In Quantum ESPRESSO, with PBEsol, the volume per atom, density and maximum atomic spin moment were calculated for 12 crystals of space group Cmmm that contain oxygen, and the table reports the results.

| crystal | volume per atom (Å³) | density (g/cm³) | max. spin moment of an atom (μB) |
|---|---|---|---|
| VFeO4 | 9.085 | 5.2 | 1.3 |
| NbV3O8 | 10.183 | 5.1 | 1.0 |
| NbFeO4 | 11.037 | 5.3 | 3.7 |
| VSnO4 | 10.942 | 5.9 | 0.8 |
| NbCrO4 | 10.648 | 5.4 | 2.3 |
| NbVSe2O2 | 15.243 | 6.1 | 1.0 |
| Ti3VO8 | 10.168 | 4.4 | 0.7 |
| TaCrO4 | 10.703 | 7.7 | 2.3 |
| VW3O8 | 10.706 | 9.4 | 0.6 |
| MnCrO4 | 9.169 | 5.2 | 2.1 |
| NbMnO4 | 11.128 | 5.3 | 3.1 |
| ZrHf2VO8 | 11.793 | 7.4 | 0.8 |

The maximum atomic spin moment ranges from 0.6 μB for VW3O8 to 3.7 μB for NbFeO4. For these crystals, knowing the maximum atomic spin moment says little about the density. The 7 crystals that contain vanadium have a mean maximum atomic spin moment of 0.9 μB, the others one of 2.7 μB.